# Point defects in crystals that contain silver: outward shift of the neighbours and maximum shift of a host atom

The table lists the outward shift of the neighbours and maximum shift of a host atom of 7 point defects in crystals that contain silver, calculated with PBE in the unnamed code.

```json
[
  {"crystal": "LiAgO", "crystal structure": "P-42m", "defect": "O vacancy (next to 2 Ag and 2 Li), cell of 23 atoms", "mean outward shift of neighbours (Å)": -0.077, "max. shift of a host atom (Å)": 0.205},
  {"crystal": "Ag5SnPbO6", "crystal structure": "P312", "defect": "O vacancy, cell of 25 atoms", "mean outward shift of neighbours (Å)": -0.069, "max. shift of a host atom (Å)": 0.449},
  {"crystal": "AlAg", "crystal structure": "Pmmn", "defect": "Ag vacancy, −1.2% biaxial strain in the (010) plane, cell of 31 atoms", "mean outward shift of neighbours (Å)": -0.059, "max. shift of a host atom (Å)": 0.109},
  {"crystal": "Al2CuAg", "crystal structure": "P2/m", "defect": "Ag vacancy, cell of 31 atoms", "mean outward shift of neighbours (Å)": -0.052, "max. shift of a host atom (Å)": 0.092},
  {"crystal": "CeZnAgAs2", "crystal structure": "P3m1", "defect": "Ce vacancy, cell of 29 atoms", "mean outward shift of neighbours (Å)": -0.020, "max. shift of a host atom (Å)": 0.122},
  {"crystal": "CuAg3I4", "crystal structure": "P-43m", "defect": "Cu vacancy, cell of 31 atoms", "mean outward shift of neighbours (Å)": 0.065, "max. shift of a host atom (Å)": 0.065},
  {"crystal": "ScAgO2", "crystal structure": "P6_3/mmc", "defect": "Ag-on-Sc antisite, cell of 32 atoms", "mean outward shift of neighbours (Å)": 0.101, "max. shift of a host atom (Å)": 0.101}
]
```

Outward shift of the neighbours and maximum shift of a host atom mostly run opposite: a larger outward shift of the neighbours usually comes with a smaller maximum shift of a host atom. Not all crystals follow this. The O vacancy in Ag5SnPbO6 has a larger outward shift of the neighbours than the O vacancy in LiAgO (-0.069 Å against -0.077 Å) but a larger maximum shift of a host atom (0.449 Å against 0.205 Å). Mean maximum shift of a host atom: 0.252 Å for the 3 crystals that contain oxygen, 0.097 Å for the others. Of all entries, the O vacancy in Ag5SnPbO6 has the largest maximum shift of a host atom (0.449 Å) and the Cu vacancy in CuAg3I4 the smallest maximum shift of a host atom (0.065 Å).